Here we compare 14 films that contain titanium by their surface energy, work function and mean nearest-neighbour distance. All values come from calculations with PBE in VASP.

| crystal | crystal structure | film | surface energy (J/m²) | work function (eV) | mean nearest-neighbour distance (Å) |
|---|---|---|---|---|---|
| TiVC2(10-10) | R-3m | 4.3 Å | 3.8 | 4.27 | 1.96 |
| ZrTiN(100) | Pmn2_1 | 7.9 Å | 2.2 | 3.08 | 2.07 |
| TiNbCN(11-20) | R3m | 9.3 Å | 2.7 | 3.56 | 2.09 |
| HfTiN2(100) | P4/nmm | 7.8 Å | 2.6 | 3.54 | 2.09 |
| ZrTi4N5(001) | Immm | 22.9 Å | 2.6 | 3.00 | 2.10 |
| TiNiSi(001) | Pnma | 3.5 Å | 2.3 | 3.84 | 2.34 |
| TiNiSi2(100) | Pmn2_1 | 3.8 Å | 1.4 | 4.52 | 2.38 |
| HfTiSi4(010) | Amm2 | 3.6 Å | 1.9 | 4.51 | 2.43 |
| TiAlCoNi(110) | P4mm | 8.4 Å | 1.6 | 4.33 | 2.45 |
| TiPtSi2(100) | Pmn2_1 | 5.4 Å | 1.7 | 4.43 | 2.48 |
| TiSiGe(001) | C2/c | 10.9 Å | 1.7 | 3.92 | 2.57 |
| Ti2Pd3(001) | Cmcm | 9.3 Å | 1.5 | 4.33 | 2.60 |
| TiCu(11-20) | WC type | 4.1 Å | 1.5 | 3.61 | 2.60 |
| Ti3Sn(0001) | P6_3/mmc | 4.8 Å | 1.5 | 4.23 | 2.76 |

Crystals with a larger mean nearest-neighbour distance mostly have a lower surface energy. TiSiGe(001) runs against this tendency: its mean nearest-neighbour distance is larger than that of TiNiSi2(100) (2.57 Å against 2.38 Å), yet its surface energy is higher (1.7 J/m² against 1.4 J/m²). Splitting the table, we find a mean surface energy of 2.5 J/m² for the 4 crystals that contain nitrogen and of 1.9 J/m² for all others. The lowest surface energy belongs to TiNiSi2(100) (1.4 J/m²), the highest surface energy to TiVC2(10-10) (3.8 J/m²).